We ran SevenNet-0 calculations in SevenNet for 15 oxygen interstitials. The table shows the resulting defect formation energy and maximum shift of a host atom.

```
crystal     crystal structure                            defect  defect formation energy (eV)  max. shift of a host atom (Å)
Ti2N                 I4_1/amd  O interstitial, cell of 31 atoms                          -4.4                           0.05
Si3N4                  P6_3/m  O interstitial, cell of 29 atoms                           2.0                           0.22
YbSi                     Cmcm  O interstitial, cell of 33 atoms                          -4.5                           0.41
TaB                 rock salt  O interstitial, cell of 33 atoms                          -0.9                           0.48
KCl                 rock salt  O interstitial, cell of 33 atoms                           1.2                           0.56
BaSrTi2O6                I4mm  O interstitial, cell of 31 atoms                           1.4                           0.67
RhO2                 P4_2/mnm  O interstitial, cell of 25 atoms                           1.9                           0.68
La3YO6                   P3m1  O interstitial, cell of 31 atoms                           0.3                           0.71
In4As3P                 P-43m  O interstitial, cell of 33 atoms                          -1.2                           0.72
YHg                 CsCl type  O interstitial, cell of 33 atoms                          -3.0                           0.78
Zr3TiO8                 I-42m  O interstitial, cell of 25 atoms                           1.9                           0.86
Sr2ZrHfO6                C2/m  O interstitial, cell of 31 atoms                           1.0                           0.86
Ba3Ti2TaO9             P4/mmm  O interstitial, cell of 31 atoms                          -0.1                           0.96
KLiTa2O6                   R3  O interstitial, cell of 31 atoms                           1.1                           1.02
TaNbO3                     Cm  O interstitial, cell of 31 atoms                          -1.2                           1.12
```

In this set, the maximum shift of a host atom does not follow the defect formation energy in any clear way. The highest defect formation energy is found for the O interstitial in Si3N4 (2.0 eV), the lowest defect formation energy for the O interstitial in YbSi (-4.5 eV). Crystals that contain oxygen (8 of them) average 0.8 eV in defect formation energy, the rest -1.5 eV.